Computed formation energy, volume per atom and band gap for crystals that contain nitrogen

For 9 crystals that contain nitrogen, the table gives the formation energy, volume per atom and band gap obtained from vdW-DF3-opt2 calculations in Quantum ESPRESSO. Mean atomic masses in the table follow directly from the formulas and are not results of the calculations.

```
crystal             mean atomic mass (u)  formation energy (eV/atom)  volume per atom (Å³)  band gap (eV)
AlN (P4_2/mnm)                     20.49                       -1.55                  11.0            3.7
ScAl2B3N6 (P31m)                   17.95                       -1.03                   8.9            3.6
Si5GeN8 (I-4)                      23.22                       -0.99                  10.0            3.5
Al3B3SbP2N3 (P31m)                 28.26                       -0.66                  12.4            0.6
Al3B3Sb2PN3 (P31m)                 35.82                       -0.45                  13.5            0.0
AlGaPN (P3m1)                      35.42                       -0.44                  15.7            0.0
W2N3 (P6_3/mmc)                    81.94                       -0.28                  11.2            0.0
Al4P3N (Pm-3m)                     26.86                       -0.27                  14.5            0.0
GaN (rock salt)                    41.87                       -0.14                   9.6            0.3
```

The band gap and the formation energy tend to move in opposite directions: crystals with a larger band gap mostly show a lower formation energy. With a band gap of 0.3 eV, GaN exceeds Al3B3Sb2PN3 (0.0 eV) in this respect, yet the formation energy of GaN, -0.14 eV/atom, is higher than that of Al3B3Sb2PN3, -0.45 eV/atom. Among these crystals, GaN has the highest formation energy, at -0.14 eV/atom, while AlN has the lowest, at -1.55 eV/atom.